The minimum direct gap, electron affinity and ionisation energy of films with (110) faces

Using VASP at the r2SCAN level, we obtain the minimum direct gap, electron affinity and ionisation energy for 14 films with (110) faces. The table below summarizes them.

| crystal | crystal structure | film | minimum direct gap (eV) | electron affinity (eV) | ionisation energy (eV) |
|---|---|---|---|---|---|
| TaRhO4(110) | I4_1md | 4.7 Å | 1.5 | 6.24 | 7.50 |
| BiAsSe(110) | Pnma | 3.5 Å | 0.6 | 4.64 | 5.19 |
| GaSb(110) | zinc blende | 6.6 Å | 0.7 | 4.55 | 4.80 |
| NbRuSb(110) | half-Heusler | 8.7 Å | 0.3 | 4.08 | 4.26 |
| InAgSe2(110) | I-42d | 4.3 Å | 2.4 | 3.89 | 6.13 |
| MgPb2Te2Se(110) | I4mm | 12.6 Å | 1.6 | 3.69 | 4.62 |
| SiGe(110) | zinc blende | 9.8 Å, H-capped | 1.3 | 3.32 | 4.63 |
| Si3Ge(110) | Pmma | 4.1 Å, H-capped | 3.2 | 3.02 | 5.91 |
| CuI(110) | zinc blende | 10.6 Å | 2.0 | 2.80 | 4.82 |
| AlN(110) | zinc blende | 9.3 Å | 3.5 | 2.69 | 5.84 |
| MgZnO2(110) | P4/mmm | 17.0 Å | 3.4 | 2.65 | 4.61 |
| YPO4(110) | I4_1/amd | 4.9 Å | 5.1 | 2.59 | 7.66 |
| Rb2Se(110) | antifluorite | 23.0 Å | 2.1 | 1.51 | 3.48 |
| LiCl(110) | rock salt | 9.0 Å | 5.8 | 1.13 | 6.93 |

Among these crystals, LiCl(110) has the largest minimum direct gap, 5.8 eV, and NbRuSb(110) the smallest, 0.3 eV. Crystals with a larger minimum direct gap mostly have a smaller electron affinity. One exception concerns TaRhO4(110) and NbRuSb(110): TaRhO4(110) has the larger minimum direct gap, 1.5 eV compared with 0.3 eV, but its electron affinity, 6.24 eV, is larger than the 4.08 eV of NbRuSb(110). A comparison of AlN(110) with Rb2Se(110) gives one more exception. The minimum direct gap is larger for AlN(110) (3.5 eV) than for Rb2Se(110) (2.1 eV), but the electron affinity is larger for AlN(110) (2.69 eV) than for Rb2Se(110) (1.51 eV).